Here we look at 13 crystals that contain barium. For each one, the formation energy and mean nearest-neighbour distance were calculated with PBE, using VASP.

```
crystal	formation energy (eV/atom)	mean nearest-neighbour distance (Å)
BaSn (Cmcm)	-0.7027	3.340
Ba2SrBiP (P4/mmm)	-0.9508	3.226
BaLa3Sb3S (P-6m2)	-1.2377	3.060
BaSi2 (CdI2 type)	-0.3681	2.734
BaZrNi10 (P6/mmm)	-0.0492	2.492
BaMgI2F2 (Cm)	-2.5646	2.439
BaSrZr2O6 (Imm2)	-3.3102	2.219
BaSrHfSnO6 (P4_2/m)	-2.8136	2.216
BaSrSnPbO6 (P3m1)	-1.7641	2.213
BaSrTa2O6 (P4/mmm)	-2.8657	2.209
Ba2LaNbO6 (C2/m)	-3.0362	2.199
BaSrHfTiO6 (P4/nmm)	-3.2333	2.175
Ba2Zn3PbO6 (C2)	-1.7280	2.118
```

Of the crystals in the table, BaZrNi10 has the highest formation energy, at −0.0492 eV/atom, and BaSrZr2O6 has the lowest, at −3.3102 eV/atom. The formation energy and the mean nearest-neighbour distance tend to rise together in this table, although not without exception. Not every pair follows this. The mean nearest-neighbour distance of Ba2Zn3PbO6 (2.118 Å) is smaller than that of BaSrZr2O6 (2.219 Å), even though Ba2Zn3PbO6 has a higher formation energy, −1.7280 eV/atom against −3.3102 eV/atom. Among the crystals in the table, 7 contain oxygen. Their mean formation energy is −2.6787 eV/atom, whereas the mean for the others is −0.9788 eV/atom.